For 11 crystals that contain silicon, the band gaps were computed at the mBJ level with VASP. The results are collected in the table. All crystal structures had first been relaxed with PBEsol before the values were calculated. The column of mean atomic masses is taken from the formulas and does not stem from the calculations.

```
crystal     structure  mean atomic mass (u)  band gap (eV)
SiGeO4         C222_1                    27           6.65
Si3SnO8          C2/m                    28           4.98
Si2SnO6          C222                    30           5.46
ScNbSiGeO8      I-4m2                    31           4.01
Ge2SiN4        spinel                    33           3.11
Si3Ge2SnN8         Pm                    33           3.61
Zr3SiO8          C2/m                    36           3.54
HfSi2GeO8        C2/m                    36           4.93
HfSiGeO6           P2                    42           7.33
SiGe3Sn2N8         Pm                    43           2.57
HfSiO4          F-43m                    45           7.86
```

No clear relation between the band gap and the mean atomic mass is apparent in this table. The mean atomic mass is 28 u for Si3SnO8 and 36 u for HfSi2GeO8, a clear difference, even though the band gap is almost the same (4.98 eV and 4.93 eV). When the 8 crystals that contain oxygen are taken separately, their mean band gap is 5.59 eV, against 3.10 eV for all others.